# Table of density, volume per atom, c-axis Drude plasma energy and product of resistivity and mean free path for elemental crystals

Values of density, volume per atom, c-axis Drude plasma energy and product of resistivity and mean free path for 10 elemental crystals. They were calculated in VASP 6.6.1 with PW91. Volumes from PW91 tend to be a little too large, so densities come out a little too low.

```
crystal  structure  density (g/cm³)  volume per atom (Å³)  c-axis Drude plasma energy (eV)  resistivity × mean free path (×10⁻¹⁶ Ω m²)
Al        I4_1/amd            2.324                  19.3                            13.12                                        4.85
Si        I4_1/amd            3.017                  15.5                            10.62                                        6.38
Mg             hcp            1.764                  22.9                             8.20                                        9.50
Sn        I4_1/amd            6.933                  28.4                             8.19                                        8.45
Li             hcp            0.569                  20.3                             6.68                                        9.70
Sc             hcp            3.054                  24.4                             4.95                                        8.87
Be             hcp            1.891                   7.9                             4.80                                       19.26
Hf             hcp           13.226                  22.4                             4.29                                       13.85
Zr             hcp            6.490                  23.3                             4.27                                       13.45
Ti             hcp            4.614                  17.2                             3.92                                       11.65
```

Product of resistivity and mean free path ranges from 4.85 ×10⁻¹⁶ Ω m² for Al to 19.26 ×10⁻¹⁶ Ω m² for Be. The product of resistivity and mean free path mostly runs against the c-axis Drude plasma energy. A higher c-axis Drude plasma energy tends to mean a smaller product of resistivity and mean free path. An example that breaks the trend is Be, whose c-axis Drude plasma energy of 4.80 eV is higher than the 3.92 eV of Ti, but whose product of resistivity and mean free path of 19.26 ×10⁻¹⁶ Ω m² is larger than the 11.65 ×10⁻¹⁶ Ω m² of Ti.